### Computed density and mean nearest-neighbour distance for crystals that contain silicon

This table brings together 14 crystals that contain silicon and reports their density and mean nearest-neighbour distance, which we compute with MACE-MPA-0 in MACE. The formula alone determines the mean atomic mass, so this column is not a calculated result.

```
crystal              mean atomic mass (u)  density (g/cm³)  mean nearest-neighbour distance (Å)
YAlSi2O7 (C2/m)                     25.82             3.78                               1.7132
SnSiO4 (Immm)                       35.13             5.65                               1.8487
ZnSiP2 (P3m1)                       38.85             3.28                               2.2720
CoNiSi (P6_3/mmc)                   48.57             7.45                               2.3223
Nb4Zn3Al6Si3 (Pmm2)                 50.87             5.65                               2.6096
ZrNiSi2 (P4/mmm)                    51.52             5.99                               2.6899
Fe3Co6Si2Ge (P-3m1)                 54.16             7.96                               2.4179
ZrHfCo4Si4 (Cmmm)                   61.78             7.58                               2.3729
IrRuSi4 (R-3m)                      67.61             7.24                               2.4549
CeMoSi (P4/nmm)                     88.05             7.25                               2.7442
Ni2PdPt3Si3 (Amm2)                  99.26            11.94                               2.3954
Pt3RuSi3Ge (R3)                    105.40            12.17                               2.5104
PtSi (P2_13)                       111.58            12.49                               2.4711
Ta2ZnSi (Pmmm)                     113.84            12.26                               2.7599
```

On the whole, the mean nearest-neighbour distance grows with the mean atomic mass: where the mean atomic mass is higher, the mean nearest-neighbour distance is mostly larger too. Compare Ni2PdPt3Si3 with Nb4Zn3Al6Si3: the mean atomic mass of Ni2PdPt3Si3, 99.26 u, exceeds that of Nb4Zn3Al6Si3, 50.87 u, yet the mean nearest-neighbour distance of Ni2PdPt3Si3, 2.3954 Å, is smaller than the 2.6096 Å of Nb4Zn3Al6Si3. The comparison of IrRuSi4 with ZrNiSi2 gives a further counterexample. Here IrRuSi4 has the higher mean atomic mass (67.61 u against 51.52 u), and its mean nearest-neighbour distance nonetheless is smaller (2.4549 Å against 2.6899 Å). At the top of the range in mean nearest-neighbour distance stands Ta2ZnSi with 2.7599 Å. At the bottom stands YAlSi2O7 with 1.7132 Å.

Whether all of these crystals can be made is a question that calculations of this kind do not answer, and some of them exist only on paper.